# Band gaps of crystals of two elements from calculation

Using PySCF with B3PW91, the band gaps were calculated for 8 crystals of two elements, and the table below presents them side by side. The structures used here were not relaxed with the same method but had been relaxed beforehand with PBEsol. While the other values are calculated, the mean atomic mass simply follows from the chemical formula of each crystal.

| crystal | mean atomic mass (u) | band gap (eV) |
|---|---|---|
| LiCl (wurtzite) | 21 | 7.73 |
| KCl (rock salt) | 37 | 7.04 |
| LiBr (wurtzite) | 43 | 6.60 |
| SrSe (rock salt) | 83 | 3.79 |
| ZnTe (wurtzite) | 96 | 2.48 |
| TlI (CsCl type) | 166 | 2.21 |
| CuCl (wurtzite) | 49 | 2.10 |
| OsSb2 (Pnnm) | 145 | 1.32 |

On the whole, the band gap and the mean atomic mass move in opposite directions: where the band gap is larger, the mean atomic mass is mostly lower, with some exceptions. A counterexample is provided by ZnTe, whose band gap of 2.48 eV is larger than the 2.10 eV of CuCl, while its mean atomic mass (96 u) is nevertheless higher than the 49 u of CuCl.